We calculated surface energy and mean nearest-neighbour distance for 15 films with (100) faces that contain oxygen with MACE-MPA-0, using MACE, and put the results in the table below.

| crystal | crystal structure | film | surface energy (J/m²) | mean nearest-neighbour distance (Å) |
|---|---|---|---|---|
| IrO2(100) | rutile | 9.0 Å | 1.730 | 1.967 |
| SrCaTi2O6(100) | I-42m | 8.2 Å | 0.925 | 2.006 |
| TiSiO4(100) | Cmmm | 12.5 Å | 0.562 | 1.792 |
| TiO2(100) | Pbcn | 9.1 Å | 0.997 | 1.844 |
| TiNbO4(100) | Imm2 | 7.8 Å | 0.408 | 1.868 |
| RuPbO4(100) | P-42_1m | 7.1 Å | 0.333 | 1.936 |
| SrRuO3(100) | Pnma | 11.0 Å | 1.121 | 2.071 |
| MgCu2O3(100) | Pmmn | 6.0 Å | 0.851 | 1.897 |
| Sc2O3(100) | C2/m | 16.9 Å | 1.037 | 2.050 |
| Gd2CuO4(100) | I4/mmm | 5.8 Å | 1.171 | 2.105 |
| Mg3Zn2O5(100) | C2/m | 8.7 Å | 2.247 | 2.012 |
| SnSiO4(100) | P-42_1m | 6.7 Å | 0.873 | 1.804 |
| ZrO2(100) | Pca2_1 | 10.5 Å | 0.962 | 2.026 |
| HfTiO4(100) | C2/m | 15.2 Å | 0.883 | 1.950 |
| GaInO3(100) | C2/m | 19.1 Å | 0.405 | 1.927 |

- Roughly speaking, crystals with a higher surface energy tend to have a larger mean nearest-neighbour distance too.
- One exception is SnSiO4(100) against RuPbO4(100): SnSiO4(100) has the higher surface energy (0.873 J/m² versus 0.333 J/m²), but its mean nearest-neighbour distance is smaller, 1.804 Å versus 1.936 Å.
- The range of surface energy runs from 0.333 J/m² for RuPbO4(100) up to 2.247 J/m² for Mg3Zn2O5(100).